## Crystals of space group P4/mmm, with calculated degrees of spin polarisation near the Fermi level

Listed here are 7 crystals of space group P4/mmm together with their degrees of spin polarisation near the Fermi level. The values were computed with PBEsol in GPAW 26.7.0. Unlike the other columns, the mean atomic mass was not calculated but derived from the formula.

```
crystal     mean atomic mass (u)  degree of spin polarisation (%)
Co2NiPt4Ir                   144                               48
Fe2Ni3Pt                      80                               53
Ba2CeCrS6                     66                               49
GaFe3Co4                      59                               33
Zn2Co6SeC                     58                               43
MnCu3N                        52                               48
BaCaRu2O6                     48                                6
```

In general, the mean atomic mass is higher where the degree of spin polarisation near the Fermi level is higher. An exception is found in MnCu3N and GaFe3Co4: the degree of spin polarisation near the Fermi level of MnCu3N is higher (48 % against 33 %), but its mean atomic mass of 52 u is lower than the 59 u of GaFe3Co4.

It should be recorded that calculations of this type do not settle whether the crystals can be made, and some have not been made.